Lattice parameter a and density for a set of crystals of the WC type

The table below lists the lattice parameter a and density of 9 crystals of the WC type, as calculated with MEAM in LAMMPS.

| crystal | a (Å) | density (g/cm³) |
|---|---|---|
| LiMg | 3.179 | 1.2 |
| MgAl | 3.059 | 2.1 |
| TiV | 2.892 | 5.0 |
| TiCo | 2.794 | 6.7 |
| CoNi | 2.488 | 8.9 |
| NiCu | 2.518 | 8.9 |
| CoPd | 2.681 | 10.4 |
| CoPt | 2.681 | 15.5 |
| CuPt | 2.662 | 15.5 |

At the upper end of the lattice parameter a values stands LiMg, with 3.179 Å. At the lower end stands CoNi, with 2.488 Å. The density and the lattice parameter a tend to move in opposite directions: where the density is higher, the lattice parameter a is mostly smaller. CoPt and CoNi illustrate that the relation is not strict: CoPt has the higher density of the two (15.5 g/cm³ against 8.9 g/cm³), yet the larger lattice parameter a (2.681 Å against 2.488 Å). For the subset of 4 crystals that contain cobalt, the average lattice parameter a amounts to 2.661 Å, whereas the other crystals give an average of 2.862 Å.